Computed Poisson's ratio, elastic constant C33 and lattice parameter a of crystals of space group R-3m that contain sulfur

For 6 crystals of space group R-3m that contain sulfur, the Poisson's ratio, elastic constant C33 and lattice parameter a given here come from LDA calculations run in GPAW 26.7.0.

| crystal | Poisson's ratio | C33 (GPa) | a (Å) |
|---|---|---|---|
| LiAlS2 | 0.20 | 111 | 3.446 |
| LiYS2 | 0.25 | 84 | 3.827 |
| NaYS2 | 0.23 | 75 | 3.894 |
| KYS2 | 0.24 | 85 | 3.949 |
| RbYS2 | 0.25 | 92 | 3.972 |
| CsBiS2 | 0.27 | 83 | 4.100 |

Crystals with a higher Poisson's ratio mostly have a larger lattice parameter a as well, though not without exception. Compare LiYS2 with KYS2: the Poisson's ratio is 0.25 against 0.24, while the lattice parameter a is 3.827 Å against 3.949 Å, so the lattice parameter a of LiYS2 is smaller despite its higher Poisson's ratio. The lattice parameter a of CsBiS2, 4.100 Å, is the largest lattice parameter a listed, while that of LiAlS2, 3.446 Å, is the smallest lattice parameter a.